**Computed volume per atom, elastic constant C12, shear modulus and minimum optical phonon frequency across crystals that contain tin**

What follows is a table of volume per atom, elastic constant C12, shear modulus and minimum optical phonon frequency for 9 crystals that contain tin, computed with PET-OMat-S in UPET.

```
crystal       structure  volume per atom (Å³)  C12 (GPa)  shear modulus (GPa)  min. optical phonon at Γ (cm⁻¹)
Cr6SiSnB            P-6                12.296      137.0                   64                            27.33
GaFe6Sn           P-6m2                13.129       80.9                   56                           117.36
MgSnN2             P3m1                14.456       81.3                   59                           129.06
Ag2Au3Pd4Sn3      P-3m1                18.105       91.8                   12                            23.25
Ta6GeSn            Pm-3                18.157      143.4                   50                            66.94
Al5Au4Sn3         P-42m                21.041       71.3                   21                            55.45
CoCuSn4          P4/mmm                21.233       60.1                   24                            46.03
Si5Ge5Sn2          P3m1                24.221       31.8                   42                            38.91
Sn2TeSe            R-3m                30.201       22.9                   18                           -29.78
```

The highest shear modulus in the table belongs to Cr6SiSnB at 64 GPa, and the lowest to Ag2Au3Pd4Sn3 at 12 GPa. By and large, the volume per atom is smaller for crystals whose shear modulus is higher. Against the tendency, Si5Ge5Sn2 and Ag2Au3Pd4Sn3 stand the other way round in volume per atom: Si5Ge5Sn2 has the higher shear modulus (42 GPa vs. 12 GPa), but a volume per atom of 24.221 Å³, which is larger than 18.105 Å³.

In the table above, any negative phonon frequency should be read as an imaginary one. That tells you the structure is not stable as it stands.